# Comparing band gap on the k-point mesh, formation energy and volume per atom among crystals of space group P2_1/m

The table below lists the calculated band gap on the k-point mesh, formation energy and volume per atom of 14 crystals of space group P2_1/m, obtained with PBE+U in VASP. A gap below 0.1 eV counts as zero. The mean atomic mass is not a calculated result but follows directly from the chemical formula.

\begin{tabular}{lrrrr}
\hline
crystal & mean atomic mass (u) & gap on the k-point mesh (eV) & formation energy (eV/atom) & volume per atom (Å³) \\
\hline
GdAlAg & 97 & 0.0 & -0.39 & 22.23 \\
EuTiB3 & 46 & 0.0 & -0.43 & 12.31 \\
GdAu2Sb2 & 159 & 0.0 & -0.47 & 25.22 \\
Eu2Pd4Bi5 & 161 & 0.0 & -0.51 & 25.54 \\
Gd2Ag2Ge3 & 107 & 0.0 & -0.52 & 21.13 \\
Zn2CoSe2O9 & 35 & 1.6 & -1.34 & 14.13 \\
Mn2FePb2O8 & 54 & 1.0 & -1.46 & 15.34 \\
V2CrTlO8 & 41 & 1.4 & -2.01 & 15.12 \\
Li3CoP2O8 & 19 & 1.3 & -2.48 & 10.08 \\
MnCrP2O8 & 25 & 0.8 & -2.50 & 11.64 \\
K3NdV2O8 & 35 & 3.6 & -2.71 & 16.73 \\
Ca2NbNiO6 & 33 & 0.0 & -2.72 & 11.95 \\
Na2Ti2VO7 & 25 & 1.8 & -2.91 & 12.41 \\
SrVF7 & 30 & 2.4 & -3.25 & 13.07 \\
\hline
\end{tabular}

Among these crystals, Eu2Pd4Bi5 has the largest volume per atom at 25.54 Å³, while Li3CoP2O8 has the smallest at 10.08 Å³. Looking down the table, the crystals with a larger volume per atom mostly show a higher mean atomic mass as well. Zn2CoSe2O9 does not fit this tendency: its volume per atom is larger than that of EuTiB3 (14.13 Å³ against 12.31 Å³), yet its mean atomic mass is lower (35 u against 46 u). Of the crystals in the table, 3 contain gadolinium. Their mean volume per atom is 22.86 Å³, against 14.39 Å³ for the others.